Listed below are the volume per atom, density, elastic constant C11 and bulk modulus of 7 crystals that contain selenium. All values were calculated with HSE06+D3 using VASP.

```
crystal	volume per atom (Å³)	density (g/cm³)	C11 (GPa)	bulk modulus (GPa)
SeCO (R3m)	25.63	2.3	6.76	4
Al2TeSe (P3m1)	28.39	3.8	82.70	21
Ga2TeSe (P3m1)	27.95	5.1	86.21	23
ScSiSe3 (P-31m)	24.90	4.1	101.11	24
ZrSe2 (CdI2 type)	25.89	5.3	113.24	27
Zr2Se3S (P-3m1)	25.31	4.9	118.19	27
Zr2SeS3 (P-3m1)	23.95	4.1	130.12	29
```

Crystals with a higher bulk modulus tend to have a higher elastic constant C11 as well. For the 3 crystals that contain zirconium, the elastic constant C11 averages 120.52 GPa. The remaining crystals average 69.19 GPa. An elastic constant C11 of 130.12 GPa is calculated for Zr2SeS3, the highest value in the table. The lowest, 6.76 GPa, belongs to SeCO.